**Crystals of two elements: estimated Vickers hardness, effective hole mass and longitudinal speed of sound**

The following table covers 6 crystals of two elements. The estimated Vickers hardness, effective hole mass and longitudinal speed of sound given there were calculated in CP2K with PBE+D3(BJ).

```
crystal    structure  estimated Vickers hardness (GPa)  hole mass (mₑ)  longitudinal speed of sound (km/s)
AlN         wurtzite                                19           0.665                                10.5
AlP      zinc blende                                 7           0.350                                 8.0
AlAs     zinc blende                                 6           0.239                                 5.9
BAs      zinc blende                                20           0.235                                 7.7
InP      zinc blende                                 5           0.110                                 4.8
GaAs     zinc blende                                 6           0.055                                 4.8
```

Of the crystals in the table, AlN has the largest effective hole mass, at 0.665 mₑ, and GaAs has the smallest effective hole mass, at 0.055 mₑ. The effective hole mass and the longitudinal speed of sound tend to rise together: crystals with a larger effective hole mass mostly show a higher longitudinal speed of sound. For AlAs and BAs the tendency is reversed. The effective hole mass is 0.239 mₑ for AlAs and 0.235 mₑ for BAs, while the longitudinal speed of sound is 5.9 km/s and 7.7 km/s, so that the longitudinal speed of sound of AlAs is lower despite its larger effective hole mass. Taking separately the 3 crystals that contain aluminium, I find a mean effective hole mass of 0.418 mₑ, compared with 0.133 mₑ for the other crystals. The effective hole mass shows no steady trend down the group in the series BAs 0.235 mₑ, AlAs 0.239 mₑ, GaAs 0.055 mₑ.